The table below lists the maximum atomic spin moment and band gap of 9 crystals that contain cobalt, calculated with HSE06 in the unnamed code. All structures had been relaxed with rVV10 before these calculations were made. The mean atomic mass follows from the formula alone and is not computed.

```
crystal,structure,max. spin moment of an atom (μB),band gap (eV),mean atomic mass (u)
CoCuH4O4,P-1,2.63,3.1,19.05
CoCl2,CdI2 type,2.69,4.2,43.28
CoCl2,R-3m,2.69,4.2,43.28
Ga2CoS4,P-3m1,1.27,0.0,46.66
ZnCoS2,P-4m2,2.50,2.8,47.11
CoCuSe2,P-4m2,2.49,0.0,70.11
CoBr2,CdI2 type,2.69,3.5,72.91
CdCoSe2,P-4m2,2.67,1.5,82.32
ZnCoTe2,P-4m2,2.48,1.8,94.88
```

A larger band gap mostly goes with a larger maximum atomic spin moment in this table. The trend does not hold for every pair. ZnCoS2 has the larger band gap (2.8 eV against 1.5 eV), yet its maximum atomic spin moment is smaller than that of CdCoSe2 (2.50 μB against 2.67 μB).